### Table of defect formation energy and maximum gap near the Fermi level for point defects in crystals that contain magnesium

For 7 point defects in crystals that contain magnesium, defect formation energy and maximum gap near the Fermi level were computed using LDA in CP2K, and the results are collected below.

```
crystal    crystal structure                                               defect  defect formation energy (eV)  max. gap near the Fermi level (eV)
MgZnF4                  Cmmm                  Mg-on-Zn antisite, cell of 24 atoms                        −3.655                                4.87
MgSnO2                    Pm    Mg-on-Sn antisite (site 1 of 3), cell of 24 atoms                        −1.890                                1.26
MgSn3O4                 I4mm    Mg-on-Sn antisite (site 2 of 2), cell of 32 atoms                        −1.672                                1.39
Mg2TiGeO6                 R3                    Cu interstitial, cell of 41 atoms                         4.265                                1.26
MgSc2S4               spinel                         Mg vacancy, cell of 27 atoms                         5.109                                1.50
Mg2ZnO3                 P2/m            O vacancy (site 3 of 4), cell of 23 atoms                         6.080                                1.48
Mg3Zn2O5                C2/m  O vacancy (next to 5 Mg and 1 Zn), cell of 29 atoms                         6.437                                2.40
```

For these entries, defect formation energy and maximum gap near the Fermi level appear unrelated. Splitting the table, the 3 crystals that contain zinc give a mean maximum gap near the Fermi level of 2.92 eV, and the remaining ones 1.35 eV.

The defects are neutral. Their energies are for atoms exchanged with the pure elements.